# Volume per atom, band gap and density of crystals that contain chlorine

We consider 12 crystals that contain chlorine. Their volume per atom, band gap and density were calculated with GPAW at the PBEsol level and are listed below.

```
crystal               volume per atom (Å³)  band gap (eV)  density (g/cm³)
LiCuAsCl (Pmmn)                      18.91            0.0              4.0
HgCl2 (Cmce)                         29.11            2.7              5.2
GaCuPCl (R3m)                        20.17            1.3              4.1
LuBi2ClO4 (P4/mmm)                   16.02            1.1              9.0
Ag2HCl (R-3m)                        14.57            0.2              7.2
AgCl (wurtzite)                      25.44            1.0              4.7
CsK2GaCl6 (Fm-3m)                    33.06            3.7              2.5
Cs2PbI3Cl3 (R3m)                     38.78            0.0              4.6
Rb2InAgBr3Cl3 (Fmm2)                 29.62            0.3              4.1
Ga2SbCl (R-3m)                       23.84            0.0              5.2
SrHgCl3 (R3c)                        30.32            0.0              4.3
Cu2BrCl (P-4m2)                      20.35            0.5              4.9
```

For this set, the band gap and the density appear to be unrelated.